**Crystals of space group Fmm2 that contain oxygen: band gaps**

Values of band gaps for 10 crystals of space group Fmm2 that contain oxygen. They were calculated in CP2K with PBE. Structures were relaxed with PBEsol before these calculations. The mean atomic mass is given for reference. It follows directly from the formula.

| crystal | mean atomic mass (u) | band gap (eV) |
|---|---|---|
| TiSi3O8 | 22 | 4.30 |
| HfSi3O8 | 33 | 4.85 |
| Sr2Ca2Al6O13 | 27 | 3.67 |
| Si3GeO8 | 24 | 4.74 |
| Li4CuAgAu2O4 | 55 | 1.31 |
| Zr2HfSnS2O6 | 53 | 1.95 |
| Si3SnO8 | 28 | 3.56 |
| Hf3SnO8 | 65 | 3.84 |
| Zr2HfSnTe2O6 | 69 | 0.00 |
| Zr2HfSnSe2O6 | 61 | 1.31 |

There is a tendency here. Crystals with a larger band gap usually have a lower mean atomic mass. Hf3SnO8 goes against this: its band gap is larger than that of Zr2HfSnS2O6 (3.84 eV against 1.95 eV), yet its mean atomic mass is higher (65 u against 53 u).

HfSi3O8 and TiSi3O8 do not follow the trend either. The band gap of HfSi3O8 (4.85 eV) is larger than that of TiSi3O8 (4.30 eV), but the mean atomic mass of HfSi3O8 (33 u) is higher than the mean atomic mass of TiSi3O8 (22 u). The mean band gap is 1.09 eV over the 3 crystals that contain zirconium. Over the others it is 3.75 eV. The band gap of HfSi3O8 is 4.85 eV, the largest here. The band gap of Zr2HfSnTe2O6 is 0.00 eV, the smallest here.